### Change in volume per atom and distance to the site's neighbours in point defects in crystals that contain carbon

The change in volume per atom and distance to the site's neighbours shown here were calculated for 14 point defects in crystals that contain carbon with VASP at the PBEsol level.

```
crystal     crystal structure                                                                defect  change in volume (%)  mean distance to neighbours (Å)
Ti2AlC               P6_3/mmc                                                              12.5% Ge                  -0.7                             2.93
SiSnC2                  P-4m2                                                               12.5% N                  -0.5                             2.06
Si5GeC6                  P3m1                                             N-doped, cell of 48 atoms                  -0.4                             1.92
NbWSiC                   Pmm2                                                               12.5% N                  -0.4                             2.19
NbC                 rock salt                                                               6.25% N                  -0.2                             2.28
Ti2Ta2NbC5                R3m                                                               16.7% W                   0.0                             2.18
Hf2CN                    R-3m  Zr-doped, −0.5% biaxial strain in the (0001) plane, cell of 32 atoms                   0.1                             2.29
Ti2CN                    R-3m                                                              7.14% Mo                   0.3                             2.15
SiC                       R3m                                                              4.17% Al                   0.7                             1.98
Si2GeC                     Cm                                                              16.7% Ga                   1.2                             2.01
YNiC2                    Amm2                                            Pd-doped, cell of 32 atoms                   1.6                             2.06
ZrTa4C5                  R-3m                                                                 20% B                   1.7                             2.27
HfNbC2                  P-6m2                                            Si-doped, cell of 36 atoms                   2.8                             2.46
Al2CS                     R3m                                            Sb-doped, cell of 28 atoms                   3.5                             2.55
```

The largest change in volume per atom belongs to Sb-doped Al2CS with 3.5 %, the smallest change in volume per atom to Ti2AlC with 12.5% Ge with -0.7 %. The table shows no clear relation between distance to the site's neighbours and change in volume per atom. For NbC with 6.25% N the distance to the site's neighbours is 2.28 Å, for ZrTa4C5 with 20% B it is 2.27 Å, almost the same. The change in volume per atom, by contrast, is -0.2 % for NbC with 6.25% N and 1.7 % for ZrTa4C5 with 20% B.